# Volume per atom and band gap of crystals of space group R3c

The volume per atom and band gap in this table come from PBE calculations in the unnamed plane-wave code and cover 11 crystals of space group R3c. The mean atomic mass column comes from the chemical formula alone.

| crystal | volume per atom (Å³) | band gap (eV) | mean atomic mass (u) |
|---|---|---|---|
| MnCoO3 | 9.32 | 0.00 | 32.37 |
| VCrO3 | 9.79 | 0.00 | 30.19 |
| TiMnO3 | 10.93 | 0.73 | 30.16 |
| AlBiO3 | 11.45 | 2.89 | 56.79 |
| GaInO3 | 11.47 | 1.49 | 46.51 |
| DyGaO3 | 11.78 | 0.00 | 56.04 |
| GaBiO3 | 12.65 | 2.93 | 65.34 |
| Ag3SbS3 | 23.76 | 0.94 | 77.36 |
| Ag3AsSe3 | 25.05 | 0.83 | 90.78 |
| NaNbSe3 | 25.36 | 0.66 | 70.56 |
| GaInTe3 | 31.24 | 0.00 | 113.47 |

The largest volume per atom in the table belongs to GaInTe3 (31.24 Å³), the smallest to MnCoO3 (9.32 Å³). As a rule, the larger the volume per atom, the higher the mean atomic mass, although the trend is not strict. One case against the trend: for TiMnO3 the volume per atom is 10.93 Å³ and the mean atomic mass is 30.16 u, for MnCoO3 the volume per atom is 9.32 Å³ and the mean atomic mass is 32.37 u. The larger volume per atom here comes with the lower mean atomic mass. Of the entries, 7 contain oxygen. Their mean volume per atom is 11.06 Å³, while the other crystals come to 26.35 Å³. Band gaps from PBE usually fall below the measured ones.